### Crystals of space group Cmmm that contain silicon and their linear thermal expansion coefficient at 300 K, shear modulus and volume per atom

For 7 crystals of space group Cmmm that contain silicon, the linear thermal expansion coefficient at 300 K, shear modulus and volume per atom given below were obtained from PBEsol calculations carried out in VASP.

| crystal | linear thermal expansion at 300 K (×10⁻⁶/K) | shear modulus (GPa) | volume per atom (Å³) |
|---|---|---|---|
| TiSi3O8 | 4.5 | 172.8 | 8.48 |
| ScZrCo4Si4 | 7.6 | 106.7 | 13.20 |
| LaYRu4Si4 | 6.7 | 80.7 | 16.79 |
| ZrHfNi4Si4 | 8.5 | 88.2 | 13.32 |
| Si2GeSnO8 | 4.8 | 145.2 | 9.28 |
| ZrHfCo4Si4 | 7.4 | 116.5 | 13.06 |
| SrCaCu4Si4 | 12.8 | 61.5 | 16.35 |

Shear modulus and linear thermal expansion coefficient at 300 K are negatively correlated in this set: crystals whose shear modulus is higher mostly have a smaller linear thermal expansion coefficient at 300 K. One exception concerns ScZrCo4Si4 and LaYRu4Si4. The shear modulus is higher for ScZrCo4Si4 (106.7 GPa) than for LaYRu4Si4 (80.7 GPa), whereas the linear thermal expansion coefficient at 300 K is larger for ScZrCo4Si4 (7.6 ×10⁻⁶/K) than for LaYRu4Si4 (6.7 ×10⁻⁶/K).